Table of volume per atom and formation energy: crystals of space group P3m1

Each of the 8 crystals of space group P3m1 below was calculated with rev-vdW-DF2 in VASP, and the table gives the resulting volume per atom and formation energy.

```
crystal       volume per atom (Å³)  formation energy (eV/atom)
Zr2PtSe4S2                   22.80                      -1.101
Hf2TiTa2Se10                 22.87                      -1.064
Hf2SnTe2Se4                  26.93                      -0.830
Pt3Se5S                      20.04                      -0.388
Pt2Sn2Se7S                   22.89                      -0.361
Hf2W2Te7Se                   26.83                      -0.353
GaIn3Te4                     34.68                      -0.283
GaInSbCl                     29.95                      -0.268
```

Sorting by volume per atom roughly sorts by formation energy as well, in the same direction. This does not hold for Hf2TiTa2Se10 against Pt3Se5S. With 22.87 Å³ its volume per atom is larger than the 20.04 Å³ of Pt3Se5S, but its formation energy is lower: -1.064 eV/atom compared with -0.388 eV/atom. For Hf2SnTe2Se4 the volume per atom is 26.93 Å³ and the formation energy -0.830 eV/atom. For Hf2W2Te7Se the volume per atom is about the same, 26.83 Å³, but the formation energy is -0.353 eV/atom.